# Calculated substitution energy and maximum gap near the Fermi level of point defects in crystals that contain indium

The table covers 13 point defects in crystals that contain indium. Its columns give the substitution energy and maximum gap near the Fermi level, as calculated with PBEsol in Quantum ESPRESSO.

```
crystal,crystal structure,defect,substitution energy (eV),max. gap near the Fermi level (eV)
Ga2InN3,P3m1,"Sn-doped, cell of 36 atoms",0.34,0.479
ScGa2InO6,R3,"Sn-doped, cell of 40 atoms",1.38,2.584
YGa4InN6,P3m1,"As-doped, cell of 36 atoms",1.01,0.764
Al2InN3,P3m1,"Ge-doped, cell of 36 atoms",2.96,0.521
YAlIn2N4,Pm,"Zn-doped, cell of 32 atoms",4.49,0.923
Ga2InP3,I-4m2,"Si-doped, cell of 30 atoms",1.33,1.094
GaInO3,R32,"F-doped, cell of 40 atoms",0.17,1.411
GaIn2P3,P3m1,"Zn-doped, cell of 24 atoms",0.45,0.642
ScGa2InN4,Pm,"C-doped, cell of 32 atoms",3.67,0.914
Y3Al2GaIn2N8,Cm,"Ti-doped, cell of 32 atoms",-0.09,0.988
Sc3In2N5,C2/m,"Zn-doped, cell of 30 atoms",1.03,1.206
GaIn3O6,R3,"Pb-doped, cell of 40 atoms",2.20,0.806
GaIn3P4,Pmm2,"Pb-doped, +1.5% biaxial strain in the (001) plane, cell of 32 atoms",1.43,0.303
```

No clear link between the maximum gap near the Fermi level and the substitution energy appears in these data. Of the crystals in the table, Zn-doped YAlIn2N4 has the highest substitution energy, at 4.49 eV. Ti-doped Y3Al2GaIn2N8 has the lowest, at −0.09 eV. The table holds 10 crystals that contain gallium. The mean substitution energy is 1.19 eV for these and 2.83 eV for the rest. Only neutral defects are considered. The pure elements serve as the source and sink of the exchanged atoms.